### Calculated density, band gap, volume per atom and formation energy of crystals of space group Cm that contain phosphorus

We calculate the density, band gap, volume per atom and formation energy of 6 crystals of space group Cm that contain phosphorus with PBE+D3(BJ), using VASP, and collect the values in the table below.

```
crystal,density (g/cm³),band gap (eV),volume per atom (Å³),formation energy (eV/atom)
As3P,5.120,0.00,20.73,0.065
As2P5I3,4.383,0.00,25.97,0.012
BiPN2Cl4,3.397,0.93,25.04,-0.200
P4SeS5,3.157,0.00,19.10,-0.111
SbPN2Cl4,2.714,2.41,24.66,-0.369
AsPN2Cl4,2.404,2.90,23.81,-0.376
```

- Replacing one element by the next heavier one in its group lowers the band gap at each step: AsPN2Cl4 2.90 eV, SbPN2Cl4 2.41 eV, BiPN2Cl4 0.93 eV.
- Where the band gap is larger, the formation energy is mostly lower.
- For the 3 crystals that contain chlorine, the mean band gap comes to 2.08 eV. The remaining crystals average 0.00 eV.